The values of Fermi velocity and density of states near the Fermi level shown here for 14 crystals that contain silver come from WC calculations carried out in GPAW 26.7.0. Structures were not relaxed in these runs but taken from a prior relaxation with PBEsol. The mean atomic mass is not a calculated result. It follows directly from the chemical formula.

| crystal | structure | mean atomic mass (u) | mean Fermi velocity (×10⁵ m/s) | DOS within 0.2 eV of the Fermi level (states/eV per atom) |
|---|---|---|---|---|
| InAgAu2 | F-43m | 154 | 13.2 | 0.27 |
| SrIn2Ag | P4/mmm | 106 | 6.9 | 0.36 |
| CuAgPt2 | Heusler | 140 | 3.0 | 1.00 |
| CoCuAg2 | Pmm2 | 85 | 2.7 | 0.94 |
| LiAg3 | I4/mmm | 83 | 10.8 | 0.29 |
| Ni2AgSn | Heusler | 86 | 6.3 | 0.55 |
| Zn2AgAu | Heusler | 109 | 14.5 | 0.23 |
| Ag3Au | P4/mmm | 130 | 11.7 | 0.28 |
| CuAgRu | I4mm | 91 | 3.7 | 0.94 |
| CuAgAu2 | Heusler | 141 | 12.5 | 0.28 |
| CoAg3 | Pmm2 | 96 | 2.6 | 0.98 |
| Ag3Au | Cu3Au type | 130 | 10.8 | 0.26 |
| InCu2Ag | F-43m | 87 | 12.9 | 0.27 |
| VAgSeO | Pmm2 | 63 | 2.9 | 0.47 |

Zn2AgAu has the highest Fermi velocity in the table, at 14.5 ×10⁵ m/s, while CoAg3 has the lowest Fermi velocity, at 2.6 ×10⁵ m/s. On the whole, crystals with a higher Fermi velocity have a lower density of states near the Fermi level, though the trend is not strict. One exception is CuAgAu2 against Ag3Au (Cu3Au type): CuAgAu2 has the higher Fermi velocity (12.5 ×10⁵ m/s against 10.8 ×10⁵ m/s), yet its density of states near the Fermi level is higher, at 0.28 states/eV per atom compared with 0.26 states/eV per atom. The mean Fermi velocity is 12.5 ×10⁵ m/s for the 5 crystals that contain gold and 5.8 ×10⁵ m/s for all the others.